Calculated shear modulus and lattice parameter a for crystals of space group Pmmm that contain molybdenum

Using UPET 0.3.1 with PET-OMat-S, shear modulus and lattice parameter a were calculated for 17 crystals of space group Pmmm that contain molybdenum. The table gives the results.

```
crystal        shear modulus (GPa)  a (Å)
RhIrWMo                        156  3.904
IrRuWMo                        144  3.862
NiCuIrMo                        73  3.681
AlNi2Cu2IrMo2                   68  3.675
ZrHfMo2O8                      134  3.572
Co3Ni3Mo2                      102  3.521
Ti3MoSi4                        49  3.500
TiCoRuMo                        42  3.416
TaNbMo2                         59  3.241
NbW2Mo                         102  3.207
TiAlCoMo                        57  3.158
AlIrWMo                         95  3.148
MnMoB4                         133  3.040
TiCu2Mo                         53  2.742
NiPtMo2                        102  2.688
CoNiMo2                        103  2.638
VNi4Mo                          91  2.592
```

No clear relation between shear modulus and lattice parameter a shows up in this table. Of all entries, RhIrWMo has the largest lattice parameter a (3.904 Å) and VNi4Mo the smallest (2.592 Å).